# A table of densities of states near the Fermi level for crystals of space group P-3m1

For 7 crystals of space group P-3m1, the densities of states near the Fermi level were computed with r2SCAN+rVV10. The program used was VASP 6.6.1. The table summarises the results. Before these calculations were made, the structures were relaxed with rVV10. Unlike the other columns, the mean atomic mass does not come from the calculations but from the formula of each crystal.

```
crystal    mean atomic mass (u)  DOS within 0.2 eV of the Fermi level (states/eV per atom)
NaHgB2C2                   44.9                                                      0.252
LiHgB2C2                   42.2                                                      0.226
SnTeSe                    108.4                                                      0.507
Ga2Ge2Te5                 102.5                                                      0.374
ReTeSe                    130.9                                                      0.449
CrSe2                      70.0                                                      0.501
InHgB2C2                   60.2                                                      0.307
```

Among these crystals, the density of states near the Fermi level is highest for SnTeSe and lowest for LiHgB2C2, with values of 0.507 states/eV per atom and 0.226 states/eV per atom respectively. When we compare density of states near the Fermi level and mean atomic mass, we find that the two tend to rise together: a higher density of states near the Fermi level mostly goes with a higher mean atomic mass. The tendency does not hold for every pair. Compare SnTeSe and ReTeSe: SnTeSe has the higher density of states near the Fermi level (0.507 states/eV per atom against 0.449 states/eV per atom), while its mean atomic mass is lower (108.4 u against 130.9 u). The 3 crystals that contain boron have a mean density of states near the Fermi level of 0.262 states/eV per atom, while the others have a mean of 0.458 states/eV per atom. The crystals SnTeSe and CrSe2 agree closely in density of states near the Fermi level (0.507 states/eV per atom against 0.501 states/eV per atom) but differ markedly in mean atomic mass (108.4 u against 70.0 u).